Computed band gap and formation energy of selected crystals that contain scandium

Listed below are the calculated band gap and formation energy of 9 crystals that contain scandium. The calculations were done with PBE+D3(BJ) in VASP. The column with the mean atomic mass contains no calculated values. These follow from the formula of each crystal. It should be kept in mind that such calculations cannot tell whether every one of these crystals can actually be made. Some are known only on paper.

```
crystal             band gap (eV)  formation energy (eV/atom)  mean atomic mass (u)
ScNb2InSe4S4 (Cm)             0.0                      -0.925                  65.8
ScAuH4 (Cmmm)                 0.0                      -0.066                  41.0
ScNbI2N2 (P-6m2)              0.0                      -0.600                  69.9
ScVTe4 (P-6m2)                0.0                      -0.508                 101.0
ScB5N6 (P-6m2)                0.0                      -0.103                  15.3
ScCuBr4 (C2/m)                0.3                      -1.367                  71.4
La3Sc2GaTe9 (P31m)            0.6                      -1.003                 115.0
LiScH2F2 (R3m)                3.0                      -1.904                  15.3
ScAlCl6 (R3)                  3.7                      -1.934                  35.6
```

Looking down the table, one sees that the formation energy mostly runs opposite to the band gap: crystals with a larger band gap usually have a lower formation energy. La3Sc2GaTe9 is an exception to this trend: its band gap is larger than that of ScCuBr4 (0.6 eV against 0.3 eV), yet its formation energy is higher (-1.003 eV/atom against -1.367 eV/atom). The formation energy ranges from -1.934 eV/atom for ScAlCl6 to -0.066 eV/atom for ScAuH4.